The table below lists the outward shift of the neighbours and defect formation energy of 8 point defects in crystals that contain titanium, as calculated with MACE-MPA-0 in MACE.

| crystal | crystal structure | defect | mean outward shift of neighbours (Å) | defect formation energy (eV) |
|---|---|---|---|---|
| HfTiC2 | P4/mmm | Ti-on-Hf antisite, cell of 32 atoms | -0.04 | 0.3 |
| HfTi3Be4Si4 | P2/m | Ti vacancy (site 3 of 3), cell of 23 atoms | -0.03 | 3.0 |
| TiAl4Cu | Cmmm | Al vacancy (site 3 of 5), cell of 23 atoms | -0.02 | 0.9 |
| Ti4GaBiC2 | P-6m2 | Bi vacancy, cell of 31 atoms | -0.01 | 0.2 |
| Ba2TiNbO6 | P4/mmm | O vacancy (next to 2 Nb), cell of 29 atoms | 0.02 | 6.1 |
| TiNbN2 | P-6m2 | Ti vacancy, cell of 35 atoms | 0.06 | 3.3 |
| ScTiH4 | R-3m | Sc-on-Ti antisite, cell of 24 atoms | 0.08 | -0.5 |
| TiO2 | P4_2/mnm | Ti vacancy, cell of 47 atoms | 0.16 | 3.3 |

No consistent connection between the outward shift of the neighbours and the defect formation energy can be discerned in these data. Among these crystals, the Ti vacancy in TiO2 has the largest outward shift of the neighbours and the Ti-on-Hf antisite in HfTiC2 the smallest.

The defects are taken to be neutral, and their energies refer to atoms exchanged with the pure elements.